Crystals of space group P-6m2: calculated density, elastic constant C33, Young's modulus and elastic constant C13

For this numerical experiment the density, elastic constant C33, Young's modulus and elastic constant C13 of 14 crystals of space group P-6m2 were calculated with PET-OMAD-S, using UPET 0.3.1, and the results are collected in the following table.

| crystal | density (g/cm³) | C33 (GPa) | Young's modulus (GPa) | C13 (GPa) |
|---|---|---|---|---|
| Sn2SbBr | 5.911 | 56 | 27.5 | 33.2 |
| KSn2AsBr2 | 4.730 | 63 | 28.7 | 25.4 |
| Cd4P2Se | 5.197 | 64 | 29.4 | 21.5 |
| MgCdAsCl | 4.101 | 104 | 42.7 | 23.4 |
| Al4As2S3 | 3.344 | 142 | 45.0 | 30.0 |
| LuMg6Hf | 4.655 | 104 | 70.7 | 18.0 |
| Zr4AlSn | 6.821 | 214 | 131.1 | 44.9 |
| GaIr2As | 13.653 | 400 | 131.7 | 145.1 |
| Nb2SiC | 6.909 | 396 | 257.3 | 117.5 |
| TaNb5C6 | 8.767 | 606 | 299.2 | 157.9 |
| Zr3MoN4 | 7.904 | 412 | 322.2 | 174.6 |
| Zr3WN4 | 9.500 | 420 | 354.9 | 167.1 |
| ZrMoC2 | 7.854 | 525 | 381.8 | 165.1 |
| PtRu5 | 14.267 | 560 | 401.0 | 187.5 |

The calculated Young's modulus reaches its largest value for PtRu5, namely 401.0 GPa, and its smallest for Sn2SbBr, namely 27.5 GPa. A general tendency emerges from the data, in that a higher elastic constant C33 is usually found in crystals with a higher Young's modulus. Not all crystals follow the trend, as Zr3WN4 and TaNb5C6 show. The Young's modulus is higher for Zr3WN4 (354.9 GPa versus 299.2 GPa), but the elastic constant C33 of Zr3WN4, 420 GPa, is lower than that of TaNb5C6, 606 GPa. The mean Young's modulus amounts to 312.8 GPa among the 3 crystals that contain carbon and to 144.1 GPa among the remaining ones.